# Films that contain gallium: mean nearest-neighbour distance and minimum direct gap

The table lists the mean nearest-neighbour distance and minimum direct gap of 8 films that contain gallium, calculated with PBEsol in VASP.

```
crystal             crystal structure                   film  mean nearest-neighbour distance (Å)  minimum direct gap (eV)
Ga2AsP(11-20)                     R3m                  3.9 Å                                 2.32                      1.9
LaGaO3(11-20)                    R-3c                  8.3 Å                                 2.02                      2.8
Ga2SbP(11-20)                    P3m1                  6.1 Å                                 2.41                      0.8
Y2Al3Ga5N10(11-20)                  –  8 Å, Y at the surface                                 1.92                      1.7
Ga3AsP2(010)                     Imm2                 17.5 Å                                 2.36                      1.4
Al2Ga3As5(100)                  I-4m2                  4.0 Å                                 2.40                      1.6
Al2GaAsP2(010)                   Imm2                  3.9 Å                                 2.32                      1.9
Al2Ga3AsP4(010)                    Cm                  5.8 Å                                 2.35                      0.7
```

Of the crystals listed, LaGaO3(11-20) has the largest minimum direct gap (2.8 eV) and Al2Ga3AsP4(010) the smallest minimum direct gap (0.7 eV). Across the table, the minimum direct gap generally falls as the mean nearest-neighbour distance rises. The tendency does not hold for Al2Ga3As5(100) and Al2Ga3AsP4(010). The mean nearest-neighbour distance of Al2Ga3As5(100) is larger, 2.40 Å against 2.35 Å, but its minimum direct gap, 1.6 eV, is larger than that of Al2Ga3AsP4(010), 0.7 eV. The 5 crystals that contain phosphorus have a mean minimum direct gap of 1.3 eV, the others one of 2.0 eV.